Formation energy and band gap for a set of crystals of space group C2/m

Each row of the table is one of 6 crystals of space group C2/m, and the columns give its formation energy and band gap. The numbers were calculated in the unnamed plane-wave code with r2SCAN+D3(BJ).

| crystal | formation energy (eV/atom) | band gap (eV) |
|---|---|---|
| ZrTiZn2O6 | -2.6923 | 2.66 |
| YAl4N5 | -1.4418 | 2.28 |
| YGa4N5 | -0.5503 | 2.03 |
| CaAu2Sn2 | -0.5074 | 0.00 |
| YIn4N5 | -0.4187 | 0.91 |
| CaCu2Sn2 | -0.3452 | 0.00 |

The formation energy and the band gap mostly move in opposite directions: a higher formation energy usually comes with a smaller band gap. Compare YIn4N5 with CaAu2Sn2. Although YIn4N5 has the higher formation energy (-0.4187 eV/atom, against -0.5074 eV/atom), its band gap of 0.91 eV is larger than the 0.00 eV of CaAu2Sn2. The formation energy ranges from -2.6923 eV/atom for ZrTiZn2O6 to -0.3452 eV/atom for CaCu2Sn2.